**Crystals of three elements: calculated Debye temperature, mean nearest-neighbour distance and Young's modulus**

This screening covered 13 crystals of three elements. Their Debye temperature, mean nearest-neighbour distance and Young's modulus were computed with LAK in VASP and are collected in the table. Mean atomic masses were not computed in this study but derived from the formulas.

\begin{tabular}{lrrrr}
\hline
crystal & mean atomic mass (u) & elastic Debye temperature (K) & mean nearest-neighbour distance (Å) & Young's modulus (GPa) \\
\hline
Ba4Se3S (Pm-3m) & 102 & 226.2 & 3.329 & 59.9 \\
Ca2TeSe (P4/mmm) & 72 & 303.3 & 3.113 & 79.0 \\
PbZrO3 (cubic perovskite) & 69 & 443.6 & 2.270 & 214.9 \\
SrPbO3 (cubic perovskite) & 69 & 402.1 & 2.316 & 170.0 \\
BaSnO3 (cubic perovskite) & 61 & 516.5 & 2.256 & 251.2 \\
KTaO3 (cubic perovskite) & 54 & 616.9 & 2.173 & 327.6 \\
Al4As3P (P-43m) & 45 & 453.8 & 2.433 & 124.3 \\
GaAlP2 (P-4m2) & 40 & 519.7 & 2.381 & 145.9 \\
RbAlO2 (Fd-3m) & 36 & 473.0 & 2.138 & 124.5 \\
TiGeO3 (cubic perovskite) & 34 & 638.8 & 2.112 & 234.2 \\
BeTeO4 (I-4) & 33 & 296.8 & 1.658 & 44.3 \\
BeSeO4 (I-4) & 25 & 418.3 & 1.630 & 68.9 \\
TiSiO4 (F-43m) & 23 & 517.9 & 1.649 & 92.2 \\
\hline
\end{tabular}

There is a general trend for the Debye temperature and the Young's modulus to rise together, although it does not hold for every crystal. TiSiO4 goes against the trend when set beside PbZrO3. Its Debye temperature is higher, 517.9 K against 443.6 K, while its Young's modulus is lower, 92.2 GPa against 214.9 GPa.